The table lists distance to the site's neighbours and change in volume per atom for 6 point defects in crystals that contain silicon. All values were calculated with r2SCAN in the unnamed plane-wave code.

| crystal | crystal structure | defect | mean distance to neighbours (Å) | change in volume (%) |
|---|---|---|---|---|
| BaSi2 | Pnma | Na-doped, cell of 24 atoms | 2.9806 | 0.789 |
| SiC | R3m | 12.5% Se | 2.8774 | 15.562 |
| Hf3Si2 | P4/mbm | Sb-doped, cell of 30 atoms | 2.8384 | 1.849 |
| Si5Ge3Sn6 | Cm | 16.7% Sb | 2.7914 | 0.473 |
| NiRuSiGe | P2_1 | 12.5% Au | 2.7523 | 1.558 |
| Zr3Co2Ni2Si5 | Pmm2 | Ru-doped, cell of 24 atoms | 2.5808 | 1.579 |

The distance to the site's neighbours ranges from 2.5808 Å for Ru-doped Zr3Co2Ni2Si5 to 2.9806 Å for Na-doped BaSi2. Knowing the change in volume per atom of a crystal here does not help to guess its distance to the site's neighbours.